Comparing ionisation energy, band gap and electron affinity in films with (11-20) faces

Let me start with what is in the table: 6 films with (11-20) faces and their ionisation energy, band gap and electron affinity, each value from a VASP 6.6.1 calculation with revPBE. For the structures, we used ones already relaxed with PBE, a separate method from the one used here.

```json
[
  {"crystal": "CdPbTeSe(11-20)", "crystal structure": "R3m", "film": "8.7 Å", "ionisation energy (eV)": 5.02, "band gap (eV)": 1.725, "electron affinity (eV)": 3.298},
  {"crystal": "Cd2TeSe(11-20)", "crystal structure": "P3m1", "film": "9.1 Å", "ionisation energy (eV)": 5.51, "band gap (eV)": 1.549, "electron affinity (eV)": 3.964},
  {"crystal": "Si3GeSn2(11-20)", "crystal structure": "P3m1", "film": "6.3 Å, H-capped", "ionisation energy (eV)": 4.67, "band gap (eV)": 1.441, "electron affinity (eV)": 3.233},
  {"crystal": "HfAlN2F(11-20)", "crystal structure": "P-6m2", "film": "11.6 Å", "ionisation energy (eV)": 3.91, "band gap (eV)": 0.645, "electron affinity (eV)": 3.268},
  {"crystal": "AlIn2As2P(11-20)", "crystal structure": "P3m1", "film": "6.3 Å", "ionisation energy (eV)": 5.08, "band gap (eV)": 0.605, "electron affinity (eV)": 4.479},
  {"crystal": "GaSb(11-20)", "crystal structure": "wurtzite", "film": "6.6 Å", "ionisation energy (eV)": 4.85, "band gap (eV)": 0.605, "electron affinity (eV)": 4.244}
]
```

As a rough rule in this table, a higher ionisation energy goes along with a larger electron affinity, with some exceptions. Take CdPbTeSe(11-20) and GaSb(11-20), though. The ionisation energy of CdPbTeSe(11-20) is higher, 5.02 eV to 4.85 eV, but its electron affinity, at 3.298 eV, is smaller than the 4.244 eV of GaSb(11-20). Now CdPbTeSe(11-20) and AlIn2As2P(11-20) are almost equal in ionisation energy, 5.02 eV and 5.08 eV, yet their electron affinity differs clearly, 3.298 eV against 4.479 eV.